# Crystals that contain cadmium: minimum direct gap and elastic constant C12

So we have 6 crystals that contain cadmium. For each, the table shows the minimum direct gap and elastic constant C12, calculated with revPBE+D3(BJ). The code was SIESTA.

```
crystal            minimum direct gap (eV)  C12 (GPa)
CdS (wurtzite)                        1.51         53
CdSe (wurtzite)                       0.90         49
CdTe (wurtzite)                       0.99         41
Cd3Se2S (I-4m2)                       0.97         37
ZnCd2Te2Se (P3m1)                     0.70         40
Al2CdS4 (spinel)                      2.69         80
```

The elastic constant C12 runs from 37 GPa for Cd3Se2S up to 80 GPa for Al2CdS4. Now compare the elastic constant C12 with the minimum direct gap. A higher elastic constant C12 mostly comes with a larger minimum direct gap. But look at CdSe and CdTe. CdSe has the higher elastic constant C12, 49 GPa against 41 GPa. Yet its minimum direct gap is smaller: 0.90 eV against 0.99 eV. Now group them. Crystals that contain selenium: 3 of them, mean elastic constant C12 42 GPa. All the others: mean elastic constant C12 58 GPa.